Minimum direct gap, density and volume per atom for a set of crystals of space group Imm2

The table lists the minimum direct gap, density and volume per atom of 10 crystals of space group Imm2, all calculated with PBE in GPAW 26.7.0.

```
crystal    minimum direct gap (eV)  density (g/cm³)  volume per atom (Å³)
SiGeC14                        1.5              3.9                 7.135
Si3Ge3N8                       2.1              5.2                 9.375
In2S3                          0.8              3.9                27.673
Si5Ge                          1.1              2.8                21.015
ScPb2SbO6                      2.9              8.1                13.929
Si2Ge3Sn                       0.3              4.5                24.351
Zr3Si3N8                       1.3              4.7                11.858
SiGeSn2O8                      1.4              6.0                10.730
Sr2ScBiO6                      2.1              6.1                14.399
Si2Sn                          0.7              3.9                25.118
```

The minimum direct gap tended to follow the density. Crystals whose density was higher generally showed a larger minimum direct gap. Si2Ge3Sn and Si5Ge went against this. With a density of 4.5 g/cm³, Si2Ge3Sn exceeded Si5Ge, at 2.8 g/cm³, yet the minimum direct gap of Si2Ge3Sn was 0.3 eV and thus smaller than the 1.1 eV of Si5Ge. Averaged over the 3 crystals that contain oxygen, the density was 6.7 g/cm³. For the rest it was 4.1 g/cm³. Of the crystals in the table, ScPb2SbO6 had the highest density, at 8.1 g/cm³, and Si5Ge the lowest, at 2.8 g/cm³. These calculations did not establish that all of the crystals can be made. Some of them have been described only on paper.